The formation energy and mean nearest-neighbour distance of 15 crystals of four elements are tabulated below. I obtained them from calculations with PBEsol, carried out in VASP 6.6.1.

```json
[
  {"crystal": "SrSc2B2O7 (R32)", "formation energy (eV/atom)": -3.02, "mean nearest-neighbour distance (Å)": 1.6042},
  {"crystal": "TaSi2BiO8 (I-4m2)", "formation energy (eV/atom)": -2.47, "mean nearest-neighbour distance (Å)": 1.7382},
  {"crystal": "Sc2ZnSiO6 (P2_1/c)", "formation energy (eV/atom)": -2.94, "mean nearest-neighbour distance (Å)": 1.8707},
  {"crystal": "Mg2ScTaO6 (Pmm2)", "formation energy (eV/atom)": -2.75, "mean nearest-neighbour distance (Å)": 1.9091},
  {"crystal": "Ca2TaBiO6 (Pmm2)", "formation energy (eV/atom)": -2.46, "mean nearest-neighbour distance (Å)": 2.0478},
  {"crystal": "BaSrRu2O6 (P4/mmm)", "formation energy (eV/atom)": -1.87, "mean nearest-neighbour distance (Å)": 2.1303},
  {"crystal": "Al3SbAsN (P3m1)", "formation energy (eV/atom)": -0.20, "mean nearest-neighbour distance (Å)": 2.2241},
  {"crystal": "KNiS6I (P312)", "formation energy (eV/atom)": 0.08, "mean nearest-neighbour distance (Å)": 2.3496},
  {"crystal": "Ta3Ni3SiGe2 (P-6)", "formation energy (eV/atom)": -0.50, "mean nearest-neighbour distance (Å)": 2.4356},
  {"crystal": "Mn2AlCo4Ge (P4/mmm)", "formation energy (eV/atom)": -0.33, "mean nearest-neighbour distance (Å)": 2.4375},
  {"crystal": "Hf3Fe3GePb2 (P-6)", "formation energy (eV/atom)": -0.12, "mean nearest-neighbour distance (Å)": 2.5723},
  {"crystal": "Mg5Te2Se2S (Imm2)", "formation energy (eV/atom)": -1.07, "mean nearest-neighbour distance (Å)": 2.5920},
  {"crystal": "La2Zn3Ni4Ge3 (P6/mmm)", "formation energy (eV/atom)": -0.45, "mean nearest-neighbour distance (Å)": 2.5930},
  {"crystal": "InCdSbS (R3m)", "formation energy (eV/atom)": -0.28, "mean nearest-neighbour distance (Å)": 2.6126},
  {"crystal": "HgSn2Pb2Te5 (P4mm)", "formation energy (eV/atom)": -0.14, "mean nearest-neighbour distance (Å)": 3.0631}
]
```

In general, a larger mean nearest-neighbour distance goes with a higher formation energy in this set, with some exceptions. I find that Mg5Te2Se2S and Al3SbAsN break the tendency. Mg5Te2Se2S has the larger mean nearest-neighbour distance (2.5920 Å to 2.2241 Å), while its formation energy, -1.07 eV/atom, is lower than that of Al3SbAsN, -0.20 eV/atom. A further counterexample is La2Zn3Ni4Ge3 compared with KNiS6I. The mean nearest-neighbour distance of La2Zn3Ni4Ge3 is larger (2.5930 Å vs. 2.3496 Å), while its formation energy of -0.45 eV/atom is lower than the 0.08 eV/atom I computed for KNiS6I. Of all entries, KNiS6I shows the highest formation energy (0.08 eV/atom), while SrSc2B2O7 shows the lowest formation energy (-3.02 eV/atom). I cannot judge from these calculations whether each of these crystals can be made. Some exist only as calculated structures on paper.